Here we look at 9 crystals that contain calcium. Their band gap and effective electron mass were calculated in VASP 6.6.1 with LAK, and the table below shows the results. The crystal structures used here had been relaxed beforehand with r2SCAN. The mean atomic mass is included for comparison. It follows from the formula rather than from any calculation.

| crystal | structure | band gap (eV) | mean atomic mass (u) | electron mass (mₑ) |
|---|---|---|---|---|
| CaMg4PbS6O24 | P-3 | 5.599 | 25.6 | 3.411 |
| CaTiMoO6 | P312 | 3.100 | 31.1 | 2.492 |
| Ca6P3Br2Cl | P31m | 2.511 | 44.1 | 0.817 |
| Ca3HfTiO7 | I4mm | 2.326 | 38.2 | 0.746 |
| CaMg2S3O12 | P6_3/m | 6.434 | 20.9 | 0.660 |
| CaLi2Ta2O7 | I4/mmm | 2.895 | 44.0 | 0.468 |
| BaCaGe2H4O8 | I-4 | 4.898 | 28.4 | 0.412 |
| CaIn2O4 | spinel | 2.792 | 47.7 | 0.314 |
| Ca6Bi3Br2Cl | P31m | 1.226 | 88.6 | 0.250 |

As for the band gap, the two ends of the range are marked by CaMg2S3O12 with 6.434 eV and by Ca6Bi3Br2Cl with 1.226 eV. As a rule, though not without exceptions, the crystals whose band gap is larger are those whose mean atomic mass is lower. Not every pair follows the trend. Compare CaIn2O4 and Ca3HfTiO7: the band gap is 2.792 eV for CaIn2O4 and 2.326 eV for Ca3HfTiO7, while the mean atomic mass is 47.7 u and 38.2 u, so here the mean atomic mass is higher for the crystal whose band gap is larger.